**Calculated maximum gap near the Fermi level and maximum atomic spin moment for point defects in crystals that contain silicon**

This table holds calculated maximum gap near the Fermi level and maximum atomic spin moment for 6 point defects in crystals that contain silicon. The method was HSE06@PBE, and the program GPAW 26.7.0. Structural relaxation had been carried out earlier with PBE, not with the method of these calculations.

```json
[
  {"crystal": "Si3N4", "crystal structure": "P31c", "defect": "Bi-doped, cell of 28 atoms", "max. gap near the Fermi level (eV)": 2.1, "max. spin moment of an atom (μB)": 0.15},
  {"crystal": "SiO2", "crystal structure": "P3_121", "defect": "Si vacancy, cell of 26 atoms", "max. gap near the Fermi level (eV)": 4.0, "max. spin moment of an atom (μB)": 0.58},
  {"crystal": "NaLiSi2Ge2N6", "crystal structure": "Cm", "defect": "8.33% C", "max. gap near the Fermi level (eV)": 2.1, "max. spin moment of an atom (μB)": 0.23},
  {"crystal": "Si3GeO8", "crystal structure": "C2", "defect": "Si vacancy (site 2 of 2), cell of 23 atoms", "max. gap near the Fermi level (eV)": 2.9, "max. spin moment of an atom (μB)": 0.58},
  {"crystal": "ZnSiN2", "crystal structure": "P3m1", "defect": "N vacancy (next to 1 Si), cell of 35 atoms", "max. gap near the Fermi level (eV)": 1.2, "max. spin moment of an atom (μB)": 0.14},
  {"crystal": "Si2N2O", "crystal structure": "Cmc2_1", "defect": "Se-doped, cell of 30 atoms", "max. gap near the Fermi level (eV)": 2.9, "max. spin moment of an atom (μB)": 0.24}
]
```

A larger maximum gap near the Fermi level mostly goes together with a larger maximum atomic spin moment in this table. The mean maximum atomic spin moment is 0.47 μB among the 3 crystals that contain oxygen and 0.17 μB among the remainder.